For this exercise I calculated the longitudinal speed of sound, transverse speed of sound and bulk modulus of 14 crystals that contain zirconium with PBEsol, running VASP, and collected the results in the table below. Unlike the other columns, the mean atomic mass needs no calculation beyond the formula.

\begin{tabular}{lrrrr}
\hline
crystal & mean atomic mass (u) & longitudinal speed of sound (km/s) & transverse speed of sound (km/s) & bulk modulus (GPa) \\
\hline
ZrTaV4 (F-43m) & 79 & 4.84 & 1.4 & 179.8 \\
ZrW2O8 (C2/m) & 53 & 3.32 & 2.1 & 27.2 \\
ZrHfSe4 (P2\_1/m) & 98 & 3.99 & 2.1 & 70.7 \\
Zr3TiH8 (I4/mmm) & 27 & 5.79 & 2.3 & 141.4 \\
ZrAlCu2 (Heusler) & 61 & 5.51 & 2.7 & 140.8 \\
Zr3TiNi4Sn4 (P-43m) & 86 & 5.52 & 3.1 & 134.8 \\
BaZrSeO2 (P4/mmm) & 68 & 5.72 & 3.3 & 107.7 \\
ZrGeO4 (P4/nbm) & 38 & 7.41 & 3.6 & 233.6 \\
Zr2GaC (P6\_3/mmc) & 66 & 6.29 & 3.8 & 137.6 \\
Zr4P3N (Pm-3m) & 59 & 6.81 & 3.8 & 161.5 \\
ZrHf2TiN4 (I-4m2) & 69 & 7.03 & 4.1 & 282.5 \\
Sr2ZrTiO6 (P4/m) & 41 & 7.55 & 4.4 & 166.4 \\
Zr2TaB6 (R-3m) & 48 & 8.46 & 5.3 & 272.9 \\
ScZr2B6 (R-3m) & 32 & 10.06 & 6.6 & 234.6 \\
\hline
\end{tabular}

- A higher transverse speed of sound tends to come with a higher longitudinal speed of sound here, although the pattern is not strict.
- Among the exceptions I count Zr3TiNi4Sn4 and Zr3TiH8. Here the crystal with the higher transverse speed of sound, Zr3TiNi4Sn4 (3.1 km/s against 2.3 km/s), has the lower longitudinal speed of sound (5.52 km/s against 5.79 km/s).
- Of all entries, ScZr2B6 has the highest transverse speed of sound, at 6.6 km/s, and ZrTaV4 the lowest, at 1.4 km/s.

These results do not show that every crystal here can be made, and a few exist only on paper.